## Computed density and maximum zone-centre phonon frequency without LO shift of crystals of space group R3m that contain oxygen

The table lists density and maximum zone-centre phonon frequency without LO shift for 9 crystals of space group R3m that contain oxygen. All values were calculated with SevenNet-l3i5 in SevenNet.

| crystal | density (g/cm³) | max. phonon at Γ, no LO shift (cm⁻¹) |
|---|---|---|
| TiNbPb2O6 | 8.14 | 681.0 |
| InGaZnO4 | 6.12 | 600.0 |
| HfNbPb2O6 | 9.09 | 710.7 |
| Zn3SiO5 | 4.76 | 997.5 |
| SrHfO3 | 7.34 | 558.9 |
| ZrNbPb2O6 | 7.90 | 699.4 |
| Sc2CO | 3.30 | 689.8 |
| Zr2Hf3NO4 | 10.77 | 746.2 |
| RbLiTa2O6 | 6.93 | 900.9 |

In this table the maximum zone-centre phonon frequency without LO shift and the density show no clear relation. For TiNbPb2O6 the maximum zone-centre phonon frequency without LO shift is 681.0 cm⁻¹, close to the 689.8 cm⁻¹ of Sc2CO. The density of TiNbPb2O6, 8.14 g/cm³, differs clearly from the 3.30 g/cm³ of Sc2CO.